In the table, calculated values of the mean nearest-neighbour distance and maximum zone-centre phonon frequency without LO shift are given for 10 crystals of two elements. The calculations were performed with SIESTA at the vdW-DF-C09 level.

\begin{tabular}{lrrr}
\hline
crystal & structure & mean nearest-neighbour distance (Å) & max. phonon at Γ, no LO shift (cm⁻¹) \\
\hline
GaP & zinc blende & 2.379 & 356.64 \\
SrBr2 & rutile & 2.967 & 168.03 \\
VS2 & CdI2 type & 2.340 & 441.44 \\
VTe2 & CdI2 type & 2.705 & 263.01 \\
MnCl2 & R-3m & 2.520 & 262.29 \\
WO3 & P4/ncc & 1.840 & 1052.80 \\
TiS & NiAs type & 2.463 & 359.46 \\
NiCl2 & R-3m & 2.369 & 269.52 \\
Li2O & Pn-3m & 1.823 & 734.29 \\
GaBi & zinc blende & 2.766 & 179.90 \\
\hline
\end{tabular}

The mean nearest-neighbour distance ranges from 1.823 Å for Li2O to 2.967 Å for SrBr2. A larger mean nearest-neighbour distance is, in most cases, accompanied by a lower maximum zone-centre phonon frequency without LO shift. TiS goes against this: its mean nearest-neighbour distance is larger than that of NiCl2 (2.463 Å against 2.369 Å), yet its maximum zone-centre phonon frequency without LO shift is higher (359.46 cm⁻¹ against 269.52 cm⁻¹).